Table of density, volume per atom and formation energy for crystals of space group P6_3/mmc that contain nitrogen

For 6 crystals of space group P6_3/mmc that contain nitrogen, we report the density, volume per atom and formation energy as obtained from calculations with PET-OMAD-S, run in UPET 0.3.1. No calculation is needed for the mean atomic mass, which is obtained from the composition given by the formula.

| crystal | mean atomic mass (u) | density (g/cm³) | volume per atom (Å³) | formation energy (eV/atom) |
|---|---|---|---|---|
| Sn2SN2 | 59 | 6.6 | 14.9 | 0.108 |
| MgSc2N | 32 | 3.1 | 17.3 | -1.095 |
| CuAgN | 62 | 8.3 | 12.4 | 0.751 |
| Ba3BiN | 127 | 6.3 | 33.4 | -0.850 |
| Ba3SbN | 110 | 5.6 | 32.2 | -0.878 |
| WMoN2 | 77 | 12.9 | 9.9 | -0.459 |

The volume per atom ranges from 9.9 Å³ for WMoN2 up to 33.4 Å³ for Ba3BiN. Looking at the density and the volume per atom side by side, one tends to fall as the other rises: a higher density mostly comes with a smaller volume per atom.

Set against MgSc2N, Ba3BiN breaks the pattern: with 6.3 g/cm³ its density is higher than the 3.1 g/cm³ of MgSc2N, but with 33.4 Å³ its volume per atom is larger than the 17.3 Å³ of MgSc2N. The atoms of Ba3BiN are heavier on average than those of MgSc2N, at 127 u against 32 u. This is the entire reason why Ba3BiN is the denser crystal even though its volume per atom is larger, because density is the mean atomic mass divided by the volume per atom.